Debye temperature and bulk modulus of crystals that contain gallium

Here are calculated values for 11 crystals that contain gallium, covering Debye temperature and bulk modulus, obtained with LDA using CP2K 2026.2. Unlike the other columns, the mean atomic mass is simply worked out from the formula.

```
crystal,structure,elastic Debye temperature (K),mean atomic mass (u),bulk modulus (GPa)
AlGaIn2Bi2As2,Pmm2,215.6,111.8,52.2
GaAgTe2,I-42d,194.6,108.2,53.6
GaInSbAs,Pmm2,250.6,95.3,56.8
GaCd2AgSe2S2,Fmm2,218.7,78.1,65.0
AlGaSbAs,I2_12_12_1,316.1,73.3,64.2
GaAs,NiAs type,232.1,72.3,83.6
Ga4TeSeS2,Pm,172.8,68.7,27.4
GaInS3,R32,308.6,56.1,91.7
GaP,wurtzite,443.1,50.3,89.7
Ga4P3N,P-43m,463.7,48.2,105.3
GaAlN2,P3m1,742.0,31.2,201.8
```

As a rough rule in this table, the bulk modulus is higher for crystals whose Debye temperature is higher, although not every pair follows it. This does not hold for GaInSbAs and GaCd2AgSe2S2: the Debye temperature of GaInSbAs is higher (250.6 K compared with 218.7 K), but its bulk modulus is lower, 56.8 GPa against 65.0 GPa. The same happens with AlGaSbAs and GaAs, where AlGaSbAs has a higher Debye temperature of 316.1 K against 232.1 K for GaAs and still ends up with a lower bulk modulus, 64.2 GPa as opposed to 83.6 GPa. GaAlN2 has the highest Debye temperature in the table at 742.0 K, while Ga4TeSeS2 has the lowest at 172.8 K.